## Elastic constant C33, shear modulus and density in crystals that contain yttrium

For 8 crystals that contain yttrium, elastic constant C33, shear modulus and density were calculated with PBEsol, using the unnamed plane-wave code. The table gives the results.

| crystal | C33 (GPa) | shear modulus (GPa) | density (g/cm³) |
|---|---|---|---|
| CeYCo6B4 (P6/mmm) | 329.96 | 124.07 | 8.171 |
| YSc2InP4 (I4/mmm) | 181.93 | 50.42 | 4.344 |
| Y2Sc5InN8 (P4/mmm) | 372.57 | 135.85 | 5.359 |
| Y3Sb2S (P-3m1) | 114.12 | 43.88 | 5.836 |
| YGaO3 (R32) | 216.26 | 64.27 | 5.730 |
| Y2O3 (P-4m2) | 213.88 | 47.58 | 4.895 |
| Y2ScAlN4 (R3m) | 396.06 | 113.61 | 5.286 |
| YSc2N3 (P-3m1) | 400.81 | 146.21 | 5.019 |

In this table, shear modulus and density show no clear relation. Of the crystals listed, 4 contain scandium. For them the density averages 5.002 g/cm³. The remaining crystals average 6.158 g/cm³. CeYCo6B4 has the highest density in the table, 8.171 g/cm³. YSc2InP4 has the lowest, 4.344 g/cm³.